Point defects in crystals that contain silicon: maximum shift of a host atom and outward shift of the neighbours

Below are the maximum shift of a host atom and outward shift of the neighbours of 10 point defects in crystals that contain silicon. The values come from SevenNet-l3i5 calculations done in SevenNet, not from measurement.

| crystal | crystal structure | defect | max. shift of a host atom (Å) | mean outward shift of neighbours (Å) |
|---|---|---|---|---|
| RuSi | CsCl type | Si vacancy, cell of 31 atoms | 0.100 | 0.06 |
| CoNiSi4 | R-3m | Co-on-Si antisite (10-fold site), cell of 24 atoms | 0.184 | -0.05 |
| Co3NiSi8 | R-3m | Si vacancy (site 4 of 4), cell of 35 atoms | 0.082 | -0.01 |
| ZrSiC2 | R3m | Zr-on-Si antisite, cell of 28 atoms | 0.268 | 0.24 |
| SiC | P3m1 | C vacancy (site 3 of 5), cell of 39 atoms | 0.085 | -0.06 |
| NbSi2 | P6_222 | Nb vacancy, cell of 26 atoms | 0.126 | -0.04 |
| SiGe5N8 | I-4 | N vacancy (next to 3 Ge), cell of 27 atoms | 0.184 | -0.18 |
| Si3Ge | P3m1 | Si vacancy (site 4 of 9), cell of 47 atoms | 2.090 | -0.58 |
| Si7Sn | R3m | Sn-on-Si antisite (site 4 of 7), cell of 32 atoms | 0.181 | 0.16 |
| CoNi3Si8 | Pmmm | Ni vacancy (site 1 of 2), cell of 23 atoms | 0.139 | -0.12 |

Of all entries, the Si vacancy in Si3Ge has the largest maximum shift of a host atom (2.090 Å), while the Si vacancy in Co3NiSi8 has the smallest (0.082 Å). We see no clear connection between the outward shift of the neighbours and the maximum shift of a host atom among these crystals.